The table summarizes PBEsol results from GPAW 26.7.0 for the mean nearest-neighbour distance, density and formation energy of 8 crystals that contain germanium. Only the mean atomic mass is not computed here. It is fixed by the formula of each crystal.

| crystal | structure | mean nearest-neighbour distance (Å) | density (g/cm³) | mean atomic mass (u) | formation energy (eV/atom) |
|---|---|---|---|---|---|
| Ge3C | Imm2 | 2.021 | 5.606 | 57.48 | 0.42 |
| Si5Ge6Sn | P3m1 | 2.428 | 4.277 | 57.91 | 0.07 |
| SiGe3 | Pmn2_1 | 2.405 | 4.613 | 61.49 | 0.03 |
| SrZnCuGe2 | I-4m2 | 2.660 | 6.391 | 72.36 | -0.41 |
| Ge3As4 | Fd-3m | 2.514 | 5.560 | 73.94 | 0.23 |
| VW2Si3Ge3 | Cm | 2.593 | 9.536 | 80.09 | -0.27 |
| GeBi2Te2S2 | Imm2 | 2.663 | 6.655 | 115.70 | -0.14 |
| Pt4Si3Ge | Cmc2_1 | 2.436 | 12.739 | 117.15 | -0.66 |

The largest mean nearest-neighbour distance in the table belongs to GeBi2Te2S2 (2.663 Å), and the smallest to Ge3C (2.021 Å). Looking down the table, the crystals with a higher mean atomic mass mostly show a larger mean nearest-neighbour distance as well. Pt4Si3Ge does not fit this tendency: its mean atomic mass is higher than that of SrZnCuGe2 (117.15 u against 72.36 u), yet its mean nearest-neighbour distance is smaller (2.436 Å against 2.660 Å). Ge3C and Si5Ge6Sn have nearly the same mean atomic mass (57.48 u and 57.91 u), yet their mean nearest-neighbour distance values differ clearly, at 2.021 Å and 2.428 Å.